## Calculated ionisation energy, minimum direct gap and electron affinity for films that contain aluminium

Below you find the ionisation energy, minimum direct gap and electron affinity for 10 films that contain aluminium. The numbers are calculated values. We used PBEsol in Quantum ESPRESSO 7.5.

| crystal | crystal structure | film | ionisation energy (eV) | minimum direct gap (eV) | electron affinity (eV) |
|---|---|---|---|---|---|
| AlCuTe2(11-20) | P3m1 | 4.2 Å | 5.20 | 1.729 | 3.472 |
| MgAlGaO4(11-20) | R3m | 4.7 Å | 6.52 | 2.824 | 3.694 |
| Al2GaSbAs2(11-20) | P3m1 | 8.3 Å | 5.03 | 1.159 | 4.211 |
| AlGa2In2As5(11-20) | R3m | 4.1 Å | 5.27 | 1.734 | 3.704 |
| Al3InO6(100) | – | 12 Å, In at the surface | 6.57 | 3.115 | 3.451 |
| Sc2AlIn2N5(100) | – | 9 Å, Al at the surface | 4.63 | 0.222 | 4.412 |
| Al5As3P2(11-20) | R3m | 7.9 Å | 5.52 | 1.367 | 4.408 |
| AlGa4As3P2(11-20) | R3m | 7.9 Å | 5.19 | 1.497 | 4.182 |
| ScAlTeC(11-20) | R3m | 7.6 Å | 4.19 | 0.856 | 3.533 |
| AlGa3AsP3(11-20) | R3m | 3.9 Å | 5.61 | 1.959 | 3.819 |

In most cases a larger minimum direct gap goes with a higher ionisation energy. AlCuTe2(11-20) and Al5As3P2(11-20) break the pattern. AlCuTe2(11-20) has the larger minimum direct gap, at 1.729 eV against 1.367 eV. Its ionisation energy, 5.20 eV, is lower than the 5.52 eV of Al5As3P2(11-20). The minimum direct gap spans a range from 0.222 eV for Sc2AlIn2N5(100) to 3.115 eV for Al3InO6(100).